Calculations with PBEsol in SIESTA 5.4.2 provided the band gap, mean nearest-neighbour distance and density of 12 crystals that contain sodium, which are presented in the following table. The column for mean atomic mass is derived from the chemical formulae rather than from the calculations.

| crystal | structure | band gap (eV) | mean atomic mass (u) | mean nearest-neighbour distance (Å) | density (g/cm³) |
|---|---|---|---|---|---|
| NaNi2Au2P4 | P-3m1 | 0.00 | 73.1 | 2.342 | 7.14 |
| NaTlTe2 | I-4m2 | 0.00 | 120.6 | 3.189 | 6.42 |
| NaCu4SO3 | P3m1 | 0.00 | 39.7 | 2.013 | 5.39 |
| NaLaZr2O6 | P4/mmm | 3.02 | 44.0 | 2.208 | 5.31 |
| NaGe3 | Cu3Au type | 0.00 | 60.2 | 3.013 | 5.17 |
| KNaNb2O6 | Pmm2 | 1.73 | 34.4 | 2.065 | 4.53 |
| NaSb | Fd-3m | 0.00 | 72.4 | 3.289 | 4.39 |
| NaScO2 | I4_1/amd | 3.47 | 25.0 | 2.113 | 3.69 |
| NaSnIBr2 | P4/mmm | 0.00 | 85.7 | 3.128 | 3.57 |
| NaSrLiGeS4 | I-4 | 2.23 | 39.8 | 2.431 | 3.04 |
| Na3LiF4 | Pm-3m | 6.48 | 19.0 | 2.263 | 2.72 |
| NaLi5S3 | Imm2 | 3.50 | 17.1 | 2.465 | 1.68 |

An inverse relation between band gap and density is apparent. Crystals whose band gap is larger generally have a lower density, though not in every case. NaLaZr2O6 and NaSnIBr2 go against this tendency. NaLaZr2O6 has the larger band gap of the two (3.02 eV against 0.00 eV). Yet its density is higher: 5.31 g/cm³ against 3.57 g/cm³.

Of the crystals in the table, 3 contain lithium. Their density averages 2.48 g/cm³, against 5.07 g/cm³ for the others. The highest density in the table belongs to NaNi2Au2P4, with 7.14 g/cm³. At the other end of the range lies NaLi5S3, with 1.68 g/cm³. Whether all of these crystals can actually be made is not shown by calculations of this kind, and some of them exist only on paper.